### Mean nearest-neighbour distance and density calculated for crystals of space group Pnma

Listed below are the mean nearest-neighbour distance and density of 15 crystals of space group Pnma. The values were calculated with SevenNet at the SevenNet-l3i5 level. Unlike the other quantities, the mean atomic mass is fixed by the chemical formula and requires no calculation.

```json
[
  {"crystal": "SrMgO2", "mean atomic mass (u)": 36, "mean nearest-neighbour distance (Å)": 2.186, "density (g/cm³)": 4.368},
  {"crystal": "TiFeO3", "mean atomic mass (u)": 30, "mean nearest-neighbour distance (Å)": 2.004, "density (g/cm³)": 4.861},
  {"crystal": "Ti2O3", "mean atomic mass (u)": 29, "mean nearest-neighbour distance (Å)": 2.072, "density (g/cm³)": 5.187},
  {"crystal": "YCrO3", "mean atomic mass (u)": 38, "mean nearest-neighbour distance (Å)": 2.066, "density (g/cm³)": 5.486},
  {"crystal": "NiSi", "mean atomic mass (u)": 43, "mean nearest-neighbour distance (Å)": 2.287, "density (g/cm³)": 5.910},
  {"crystal": "CeSi", "mean atomic mass (u)": 84, "mean nearest-neighbour distance (Å)": 2.751, "density (g/cm³)": 6.031},
  {"crystal": "SrSnO3", "mean atomic mass (u)": 51, "mean nearest-neighbour distance (Å)": 2.180, "density (g/cm³)": 6.130},
  {"crystal": "VCoSi", "mean atomic mass (u)": 46, "mean nearest-neighbour distance (Å)": 2.335, "density (g/cm³)": 6.328},
  {"crystal": "FeP", "mean atomic mass (u)": 43, "mean nearest-neighbour distance (Å)": 2.227, "density (g/cm³)": 6.375},
  {"crystal": "MnB", "mean atomic mass (u)": 33, "mean nearest-neighbour distance (Å)": 1.993, "density (g/cm³)": 6.388},
  {"crystal": "HfPbS3", "mean atomic mass (u)": 96, "mean nearest-neighbour distance (Å)": 2.576, "density (g/cm³)": 6.458},
  {"crystal": "FeB", "mean atomic mass (u)": 33, "mean nearest-neighbour distance (Å)": 1.959, "density (g/cm³)": 6.922},
  {"crystal": "CoAs", "mean atomic mass (u)": 67, "mean nearest-neighbour distance (Å)": 2.305, "density (g/cm³)": 8.269},
  {"crystal": "RuAs", "mean atomic mass (u)": 88, "mean nearest-neighbour distance (Å)": 2.482, "density (g/cm³)": 9.410},
  {"crystal": "CoWP", "mean atomic mass (u)": 91, "mean nearest-neighbour distance (Å)": 2.248, "density (g/cm³)": 12.324}
]
```

In most cases, the mean nearest-neighbour distance is larger where the mean atomic mass is higher. An exception is provided by CoWP and VCoSi: CoWP has the higher mean atomic mass (91 u against 46 u), yet its mean nearest-neighbour distance is smaller (2.248 Å against 2.335 Å). The largest mean nearest-neighbour distance is found for CeSi (2.751 Å), the smallest for FeB (1.959 Å).